Crystals of space group P4/mmm compared by Fermi velocity and density of states near the Fermi level

Here we turn to 13 crystals of space group P4/mmm. Their Fermi velocity and density of states near the Fermi level, as calculated with r2SCAN in Quantum ESPRESSO 7.5, are listed in the table that follows. All crystal structures had first been relaxed with PBEsol, and the calculations were then carried out on those structures. The mean atomic mass in the table is not a result of the calculations but follows directly from the formula.

| crystal | mean Fermi velocity (×10⁵ m/s) | mean atomic mass (u) | DOS within 0.2 eV of the Fermi level (states/eV per atom) |
|---|---|---|---|
| Al2CoAg | 9.1 | 55 | 0.22 |
| Al2CoCu | 7.9 | 44 | 0.26 |
| BaMnPd2 | 5.0 | 101 | 0.38 |
| CoRuSi2 | 4.2 | 54 | 0.43 |
| TaMo3 | 7.3 | 117 | 0.44 |
| Fe2CoRh | 4.2 | 68 | 0.47 |
| NbMoN2 | 5.8 | 54 | 0.58 |
| HfMoN2 | 5.1 | 76 | 0.58 |
| Fe2NiPt | 4.8 | 91 | 0.58 |
| TiRu2Mo | 4.7 | 86 | 0.68 |
| CoPt | 4.6 | 127 | 0.75 |
| TaNbRu2 | 4.1 | 119 | 0.82 |
| Hf2VRh | 3.4 | 128 | 0.96 |

In the table, Al2CoAg has the highest Fermi velocity and Hf2VRh the lowest, with values of 9.1 ×10⁵ m/s and 3.4 ×10⁵ m/s respectively. We can see a general tendency here: where the Fermi velocity is higher, the density of states near the Fermi level is mostly lower. NbMoN2 is one case that doesn't fit. Its Fermi velocity of 5.8 ×10⁵ m/s is higher than the 4.2 ×10⁵ m/s of CoRuSi2. Its density of states near the Fermi level of 0.58 states/eV per atom is higher than the 0.43 states/eV per atom of CoRuSi2.